### Mean nearest-neighbour distance and density of crystals that contain cobalt

The table lists mean nearest-neighbour distance and density for 10 crystals that contain cobalt, calculated with SevenNet-0 in SevenNet. Unlike the other columns, mean atomic mass needs no calculation beyond the formula.

```
crystal,mean atomic mass (u),mean nearest-neighbour distance (Å),density (g/cm³)
LiCoO2 (R-3m),24.5,1.98,4.98
Sc3CoBC3 (Cm),30.1,1.89,4.31
Co3NiSi4 (R3),43.5,2.32,6.55
TiCo (P4/nmm),53.4,2.50,6.62
Co2Pd4Si3 (Amm2),69.8,2.36,8.74
Al2CoIr (P4/mmm),76.3,2.52,10.00
CoMo (Pmma),77.4,2.59,9.96
Nb2MnCoSb2 (R3m),90.5,2.57,8.40
Co3Pt (Cu3Au type),93.0,2.58,12.66
CoPtW8Si2 (P422),148.4,2.50,16.54
```

- Where the mean atomic mass is higher, the mean nearest-neighbour distance is usually larger too.
- CoPtW8Si2 does not fit this trend. Its mean atomic mass is higher than that of CoMo (148.4 u against 77.4 u), yet its mean nearest-neighbour distance is smaller (2.50 Å against 2.59 Å).
- CoMo has the largest mean nearest-neighbour distance in the table, 2.59 Å, and Sc3CoBC3 the smallest, 1.89 Å.